The table below lists the volume per atom and band gap of 11 crystals of space group Imm2, calculated with GFN1-xTB in tblite. The formula alone determines the mean atomic mass, so that column is not a result of the calculations.

```
crystal,volume per atom (Å³),band gap (eV),mean atomic mass (u)
B3P2N,9.739,2.079,18.1
TiW3Se2S6,17.340,0.000,79.1
ZrSi4C5,12.163,1.145,26.4
HfSi4C5,12.161,1.204,35.1
B4AsN3,10.321,0.000,20.0
Si4GeC5,11.460,2.053,24.5
B3SbN4,13.383,0.000,26.3
B5As3N2,10.040,1.345,30.7
B5As2N3,8.589,1.363,24.6
TiSi4C5,11.314,0.923,22.0
NbMo3S8,17.320,0.000,53.1
```

A series in which one element moves down its group shows the band gap increasing at every step: TiSi4C5 0.923 eV, ZrSi4C5 1.145 eV, HfSi4C5 1.204 eV. There is a clear tendency in the table. Crystals whose band gap is larger usually have a volume per atom that is smaller. Not every pair follows this. For ZrSi4C5 and B4AsN3 the band gap is 1.145 eV and 0.000 eV, and the volume per atom is 12.163 Å³ and 10.321 Å³, so ZrSi4C5 has the larger band gap but the larger volume per atom. Take one more pair, HfSi4C5 and TiSi4C5. The band gap is 1.204 eV for HfSi4C5 and 0.923 eV for TiSi4C5, so HfSi4C5 has the larger band gap. Still, the volume per atom of HfSi4C5 (12.161 Å³) is larger than that of TiSi4C5 (11.314 Å³).